# Crystals of two elements: formation energy, density and mean nearest-neighbour distance

The following table gathers calculated formation energy, density and mean nearest-neighbour distance for 15 crystals of two elements. The calculations were performed in VASP at the r2SCAN level. The column giving the mean atomic mass is derived from the formula, not from the calculations.

| crystal | structure | formation energy (eV/atom) | density (g/cm³) | mean atomic mass (u) | mean nearest-neighbour distance (Å) |
|---|---|---|---|---|---|
| YIr5 | P6/mmm | -0.3133 | 16.8 | 175 | 2.70 |
| PtMo | WC type | -0.1539 | 15.8 | 146 | 2.77 |
| Nb3W2 | Fmmm | -0.0254 | 12.6 | 129 | 2.76 |
| NbRu | P4/mmm | -0.2375 | 10.2 | 97 | 2.74 |
| Ga2Mo | P6_3/mmc | 0.2643 | 7.9 | 78 | 2.52 |
| SrGe2 | CdI2 type | -0.5739 | 5.1 | 78 | 2.77 |
| Ni2Mo | Immm | -0.0445 | 9.8 | 71 | 2.53 |
| Ti3Sb | Pm-3n | -0.4273 | 6.2 | 66 | 2.68 |
| HfAl3 | I4/mmm | -0.4372 | 6.4 | 65 | 2.81 |
| AlCu3 | Pmmm | -0.1526 | 7.4 | 54 | 2.53 |
| Nb2S5 | C2/m | -0.7875 | 2.7 | 49 | 2.29 |
| Cr3C | Pnma | 0.1136 | 7.3 | 42 | 2.03 |
| Ti2N | rutile | -1.4828 | 4.9 | 37 | 2.08 |
| CrN | WC type | -0.4746 | 6.9 | 33 | 2.01 |
| AlN | zinc blende | -1.6677 | 3.3 | 20 | 1.89 |

- The mean atomic mass and the mean nearest-neighbour distance broadly rise together: where the one is higher, the other is usually larger as well.
- Compare YIr5 with HfAl3: the mean atomic mass is higher for YIr5 (175 u, against 65 u), whereas the mean nearest-neighbour distance is smaller (2.70 Å, against 2.81 Å).
- A similar departure is seen for Ga2Mo relative to Ti3Sb: with a mean atomic mass of 78 u against 66 u, Ga2Mo has the higher value, and yet its mean nearest-neighbour distance is smaller, 2.52 Å compared with 2.68 Å for Ti3Sb.